Computed elastic constant C13 and bulk modulus for crystals that contain copper

All entries are calculated values: the elastic constant C13 and bulk modulus of 10 crystals that contain copper, computed with PET-OMat-S using UPET.

| crystal | structure | C13 (GPa) | bulk modulus (GPa) |
|---|---|---|---|
| Li4CuAuSb2 | R3m | 25 | 54 |
| CuAg2Sn | P3m1 | 61 | 76 |
| V2CuAuS4 | P-6m2 | 76 | 89 |
| CuAu2Pt3Sn6 | P-3m1 | 75 | 91 |
| MgCuP | P-62m | 56 | 95 |
| Ni2Cu3Ag3 | P-6m2 | 60 | 113 |
| Al3NiCuRh | P4mm | 125 | 150 |
| Al4Ni5Cu | P4/mmm | 148 | 161 |
| Ni2CuPt | P3m1 | 120 | 193 |
| CoCuW2 | P4/mmm | 181 | 226 |

The highest bulk modulus in the table belongs to CoCuW2 (226 GPa), the lowest bulk modulus to Li4CuAuSb2 (54 GPa). Bulk modulus and elastic constant C13 are positively correlated in this set: crystals whose bulk modulus is higher mostly have a higher elastic constant C13. This does not apply to every pair. Ni2Cu3Ag3 has a higher bulk modulus than V2CuAuS4 (113 GPa and 89 GPa) and nevertheless a lower elastic constant C13 (60 GPa and 76 GPa). Separating the 3 crystals that contain gold from the others gives mean bulk moduli of 78 GPa and 145 GPa, respectively.